Each row of the table belongs to one of 12 point defects in crystals that contain selenium and gives maximum gap near the Fermi level and outward shift of the neighbours, calculated with r2SCAN in the unnamed plane-wave code.

```
crystal        crystal structure                                                defect  max. gap near the Fermi level (eV)  mean outward shift of neighbours (Å)
Mg2SeS                       R3m      Se-on-S antisite (site 2 of 2), cell of 32 atoms                                 3.5                                 0.081
Ge4Se7S                       C2      S-on-Se antisite (site 3 of 4), cell of 36 atoms                                 2.1                                −0.044
ZnSe                         R3m            Se vacancy (site 2 of 4), cell of 31 atoms                                 1.6                                −0.251
Zn4SeS3                     P3m1             S vacancy (site 1 of 3), cell of 31 atoms                                 1.6                                −0.218
Zn2TeSe                    P-4m2                   Zn-on-Te antisite, cell of 32 atoms                                 1.3                                −0.208
ZnCd6Se3S4                   R3m            Se vacancy (site 3 of 3), cell of 41 atoms                                 1.2                                −0.507
Zn3Hg3Te2Se3S               P31m                          Se vacancy, cell of 35 atoms                                 1.0                                −0.266
AlGaCu2Se4                   I-4                   Cu-on-Al antisite, cell of 40 atoms                                 0.9                                −0.018
Mg3Pb4Se4S3                  R3m     Pb-on-Mg antisite (site 3 of 3), cell of 42 atoms                                 0.7                                 0.208
ZnCdTeSe                      Cm  Se vacancy (next to 3 Cd and 1 Zn), cell of 23 atoms                                 0.6                                −0.213
Tl3AsSe3                     R3m                          Se vacancy, cell of 27 atoms                                 0.5                                −0.145
Ge3SnTe2Se2                   Pm     Te-on-Se antisite (3-fold site), cell of 32 atoms                                 0.4                                 0.119
```

Across the table, the maximum gap near the Fermi level and the outward shift of the neighbours vary without a clear connection.